Calculated Grüneisen parameter, mean nearest-neighbour distance, bulk modulus and linear thermal expansion coefficient at 300 K of crystals of space group F-43m

The table below lists the Grüneisen parameter, mean nearest-neighbour distance, bulk modulus and linear thermal expansion coefficient at 300 K of 12 crystals of space group F-43m, calculated with PBEsol in VASP.

\begin{tabular}{lrrrr}
\hline
crystal & Grüneisen parameter at 300 K & mean nearest-neighbour distance (Å) & bulk modulus (GPa) & linear thermal expansion at 300 K (×10⁻⁶/K) \\
\hline
Na2CdPb & 1.8 & 3.183 & 27.93 & 35.06 \\
Li2CuSn & 1.6 & 2.691 & 58.80 & 21.75 \\
MgCuPdSn & 2.9 & 2.756 & 110.56 & 21.59 \\
Li2InAu & 1.7 & 2.786 & 63.30 & 20.34 \\
Li2GaPd & 1.6 & 2.603 & 76.57 & 18.32 \\
Li2PtSb & 1.9 & 2.718 & 89.98 & 16.88 \\
Li2AlRh & 1.3 & 2.570 & 87.63 & 13.45 \\
Be5Pd & 1.5 & 2.224 & 153.35 & 10.82 \\
AlCu2Ru & 1.9 & 2.530 & 187.55 & 10.65 \\
MoTeS & 0.9 & 2.505 & 62.50 & 8.60 \\
TaRuW2 & 2.0 & 2.725 & 296.34 & 5.89 \\
TaW2Mo & 1.6 & 2.750 & 286.67 & 4.61 \\
\hline
\end{tabular}

For bulk modulus, the extremes are TaRuW2 with 296.34 GPa and Na2CdPb with 27.93 GPa. Across the table, bulk modulus and linear thermal expansion coefficient at 300 K tend to move in opposite directions: where the bulk modulus is higher, the linear thermal expansion coefficient at 300 K is mostly smaller. For MgCuPdSn and MoTeS, the tendency is reversed. Although MgCuPdSn has the higher bulk modulus (110.56 GPa against 62.50 GPa), its linear thermal expansion coefficient at 300 K of 21.59 ×10⁻⁶/K is larger than that of MoTeS, 8.60 ×10⁻⁶/K. A mean bulk modulus of 75.26 GPa holds for the 5 crystals that contain lithium, against 160.70 GPa for all others.